The table lists the mean nearest-neighbour distance, Young's modulus and density of 11 crystals of space group Pmc2_1, calculated with SevenNet-0 in SevenNet.

| crystal | mean nearest-neighbour distance (Å) | Young's modulus (GPa) | density (g/cm³) |
|---|---|---|---|
| Mg3CoSi2O8 | 1.7745 | 140.60 | 3.48 |
| YTiCoNi | 2.5617 | 56.88 | 6.28 |
| Ni2SiGe | 2.3286 | 98.53 | 7.01 |
| NiPdSiGe | 2.3840 | 89.54 | 7.74 |
| TiWSi2 | 2.5270 | 143.32 | 8.23 |
| ZrWSi2 | 2.5810 | 132.53 | 8.55 |
| VWSi2 | 2.4461 | 127.25 | 8.76 |
| YHfCoNi | 2.6432 | 58.24 | 8.93 |
| CoPtSiGe | 2.3381 | 109.76 | 10.39 |
| PtRuSiGe | 2.4258 | 73.14 | 10.66 |
| HfWSi2 | 2.5791 | 136.62 | 11.07 |

Across the table, the Young's modulus varies without evident dependence on the mean nearest-neighbour distance. Moving down the group gives no uniform change in Young's modulus: TiWSi2 143.32 GPa, ZrWSi2 132.53 GPa, HfWSi2 136.62 GPa.